This table collects calculated volume per atom and density for 16 crystals that contain vanadium, obtained with r2SCAN in VASP 6.6.1. The mean atomic mass is fixed by the formula of each crystal.

```
crystal             volume per atom (Å³)  mean atomic mass (u)  density (g/cm³)
VAu3 (Cu3Au type)                  17.14                160.46            15.55
V3Rh12Sb (Im-3m)                   13.90                 94.34            11.27
YVNi2Sn2 (R3m)                     18.89                 82.44             7.25
Ta2VC3 (C2/m)                      10.51                 74.81            11.82
VW3Si7Ge (Cm)                      13.44                 72.64             8.97
Sc5ZrVTe2 (Amm2)                   22.68                 69.13             5.06
Hf2NbVC4 (Pmmm)                    11.32                 68.61            10.07
HfVSiC (R3m)                       13.61                 67.38             8.22
TaVSi4 (F222)                      13.64                 57.37             6.98
TiV3Mn8 (P-4m2)                    11.76                 53.35             7.53
V2CoRuSi2 (Pmn2_1)                 12.73                 53.01             6.92
Ti2V (Cmcm)                        15.88                 48.89             5.11
V3Cr3Si2 (R32)                     11.94                 45.62             6.35
HfTi2V2N5 (R-3m)                    9.61                 44.61             7.71
ZrV2N3 (P-3m1)                      9.77                 39.19             6.66
Ti5VC6 (C2/m)                       9.93                 30.20             5.05
```

The density ranges from 5.05 g/cm³ for Ti5VC6 to 15.55 g/cm³ for VAu3. The density and the mean atomic mass tend to rise together across the table. An exception appears when HfTi2V2N5 is compared with Sc5ZrVTe2. With a density of 7.71 g/cm³ against 5.06 g/cm³, HfTi2V2N5 has the higher density, while its mean atomic mass (44.61 u) is lower than that of Sc5ZrVTe2 (69.13 u). The mean atomic mass of Sc5ZrVTe2 is higher than that of HfTi2V2N5. Even so, Sc5ZrVTe2 has the lower density. The reason is the volume per atom, which is 22.68 Å³ for Sc5ZrVTe2 and 9.61 Å³ for HfTi2V2N5. This difference in volume outweighs the difference in mass.

Calculations of this kind do not show whether all of these crystals can be made. Some of them exist only on paper.